The table covers 10 crystals that contain oxygen. Its columns give the volume per atom, elastic constant C12, elastic constant C13 and elastic constant C33. Every value comes from a calculation with MACE-MPA-0+D3(BJ) in MACE.

```
crystal        structure  volume per atom (Å³)  C12 (GPa)  C13 (GPa)  C33 (GPa)
Al2GaInO6          P-6m2                 11.03        265         84        269
NbGaO4             P-4m2                 10.47        248         83        245
BaTiAl2O6         P4/mmm                 10.42        156        101        324
Sr2ZrHfO6           P4/m                 13.94         90         96        357
BaHfP2O8           P-3m1                 15.25         84         32         74
AlInAg2O4          P-6m2                 12.97         84         74        395
Cs2ZnS2O6           R-3m                 17.16         64         25         48
Ba6Na2TaBiO12        R-3                 17.14         62         48        147
SrSc2B2O7            R32                 16.69         50         52        153
La2Hf3Ag2O10      I4/mmm                 14.30         49         77        150
```

The volume per atom ranges from 10.42 Å³ for BaTiAl2O6 to 17.16 Å³ for Cs2ZnS2O6. Crystals with a higher elastic constant C13 mostly have a smaller volume per atom. Sr2ZrHfO6 is an exception. Its elastic constant C13 is higher than that of NbGaO4, 96 GPa against 83 GPa. Yet its volume per atom is larger, 13.94 Å³ against 10.47 Å³.